# Results for crystals that contain gallium: band gap and effective electron mass

Calculated band gap and effective electron mass for 10 crystals that contain gallium are tabulated here. Method: AM05, program: VASP. The crystal structures had been relaxed with r2SCAN before these calculations. The mean atomic mass is not a calculated result. It follows from the formula.

| crystal | band gap (eV) | electron mass (mₑ) | mean atomic mass (u) |
|---|---|---|---|
| Sc7Ga5Ge6O30 (P1) | 3.400 | 0.421 | 32.90 |
| Ga2O3 (R-3c) | 2.783 | 0.231 | 37.49 |
| Sc2GaInO6 (R3) | 3.338 | 0.436 | 37.04 |
| AlGa2In2P5 (R3m) | 0.896 | 0.103 | 55.09 |
| Ga5AsP3N (Imm2) | 0.511 | 0.080 | 53.05 |
| GaAlN2 (Cm) | 2.988 | 0.249 | 31.18 |
| Al2Ga4P3N3 (C222) | 1.004 | 0.164 | 38.98 |
| GaInCu2O4 (C2/m) | 0.565 | 0.460 | 46.95 |
| Al2GaB3N6 (P3m1) | 3.496 | 0.573 | 20.01 |
| Ga2HgS4 (I-4) | 1.648 | 0.193 | 66.90 |

The mean atomic mass tends to fall as the effective electron mass rises, with some exceptions. The comparison between GaInCu2O4 and GaAlN2 breaks the pattern. The effective electron mass is 0.460 mₑ for GaInCu2O4 and 0.249 mₑ for GaAlN2, but the mean atomic mass of GaInCu2O4, 46.95 u, is higher than the 31.18 u found for GaAlN2. The mean effective electron mass is 0.116 mₑ among the 3 crystals that contain phosphorus and 0.366 mₑ among the rest. AM05 usually gives band gaps below the measured values.